Minimum optical phonon frequency, Grüneisen parameter, heat capacity at 300 K and linear thermal expansion coefficient at 300 K of crystals with the antifluorite structure

We report here the minimum optical phonon frequency, Grüneisen parameter, heat capacity at 300 K and linear thermal expansion coefficient at 300 K of 10 crystals with the antifluorite structure, each calculated with PET-OMAD-S in UPET.

```
crystal,min. optical phonon at Γ (cm⁻¹),Grüneisen parameter at 300 K,isobaric heat capacity at 300 K (J/(K·mol of atoms)),linear thermal expansion at 300 K (×10⁻⁶/K)
Rb2Te,71.44,1.57,26.0,35.5
Na2O,237.71,1.42,23.1,26.2
Ca2Si,186.68,1.62,24.1,18.2
Mg2Pb,174.65,2.04,24.9,25.8
Na2S,185.67,1.63,24.7,32.6
Ru2P,191.44,1.89,22.5,7.4
In2Pt,134.90,1.97,24.9,12.5
Be2C,653.60,1.31,12.9,7.1
Na2Te,133.50,1.58,25.5,35.3
Na2Se,154.62,1.46,25.0,31.5
```

- Crystals with a higher heat capacity at 300 K tend to have a lower minimum optical phonon frequency.
- Exceptions do occur. Na2O has a higher heat capacity at 300 K than Ru2P (23.1 J/(K·mol of atoms) against 22.5 J/(K·mol of atoms)), yet its minimum optical phonon frequency is higher (237.71 cm⁻¹ against 191.44 cm⁻¹).
- The minimum optical phonon frequency ranges from 71.44 cm⁻¹ for Rb2Te to 653.60 cm⁻¹ for Be2C.